Using LDA within SIESTA, we calculated the density, band gap, volume per atom and effective hole mass of 6 crystals that contain antimony. The results are collected in the table.

| crystal | structure | density (g/cm³) | band gap (eV) | volume per atom (Å³) | hole mass (mₑ) |
|---|---|---|---|---|---|
| ScBiSb2Te6 | Pm | 6.75 | 0.4 | 31.088 | 0.102 |
| Sb2TeS2 | R3m | 5.63 | 0.3 | 25.685 | 0.159 |
| Al5Ga2Sb2As5 | R3m | 4.40 | 0.3 | 24.058 | 0.177 |
| TaSbC2 | R3m | 7.54 | 0.7 | 17.989 | 0.515 |
| BiSb3Br4O4 | I4mm | 6.95 | 1.4 | 19.084 | 0.794 |
| NaSbN2 | R-3m | 5.74 | 1.5 | 12.486 | 1.657 |

The effective hole mass generally follows the band gap, being larger in crystals whose band gap is larger. This tendency is not without exceptions. Although ScBiSb2Te6 has the larger band gap (0.4 eV against 0.3 eV for Al5Ga2Sb2As5), its effective hole mass of 0.102 mₑ is smaller than that of Al5Ga2Sb2As5, 0.177 mₑ.